This entry collects Young's modulus and mean nearest-neighbour distance for 17 crystals of space group P4/mmm. None of the values is measured: I calculated all of them in the unnamed plane-wave code with PBEsol. Whether all of these crystals can actually be made is not something such calculations reveal, and some exist only on paper.

| crystal | Young's modulus (GPa) | mean nearest-neighbour distance (Å) |
|---|---|---|
| ZrTi2NbN4 | 438.76 | 2.144 |
| TiCrCN | 431.96 | 2.052 |
| ZrHfV2N4 | 397.75 | 2.161 |
| Ba2NbAlO6 | 271.95 | 2.125 |
| YGaN2 | 262.89 | 2.305 |
| TiAlCo2 | 244.94 | 2.495 |
| BaSrTa2O6 | 239.72 | 2.181 |
| ZrVSiC | 227.83 | 2.336 |
| Hf2SnPbO6 | 222.19 | 2.225 |
| Ba2InSbO6 | 198.03 | 2.182 |
| TiTaNbAl5 | 191.77 | 2.779 |
| Ta2Al5Ag | 189.02 | 2.747 |
| Ga2Ru | 187.21 | 2.528 |
| BaNaZr2O6 | 180.94 | 2.249 |
| TiAg3 | 96.04 | 2.820 |
| Ba2FeHgS4 | 32.58 | 2.515 |
| SrCa2La | 28.25 | 3.759 |

I find the highest Young's modulus for ZrTi2NbN4 and the lowest for SrCa2La, at 438.76 GPa and 28.25 GPa respectively. I see a general tendency for the mean nearest-neighbour distance to be smaller in crystals whose Young's modulus is higher. The tendency does not hold for TiAlCo2 and Ba2InSbO6: with 244.94 GPa the Young's modulus of TiAlCo2 is higher than the 198.03 GPa of Ba2InSbO6, while the mean nearest-neighbour distance of TiAlCo2, 2.495 Å, is larger than that of Ba2InSbO6, 2.182 Å. Taking only the 4 crystals that contain nitrogen, I get a mean Young's modulus of 382.84 GPa. For the rest the mean is 177.73 GPa.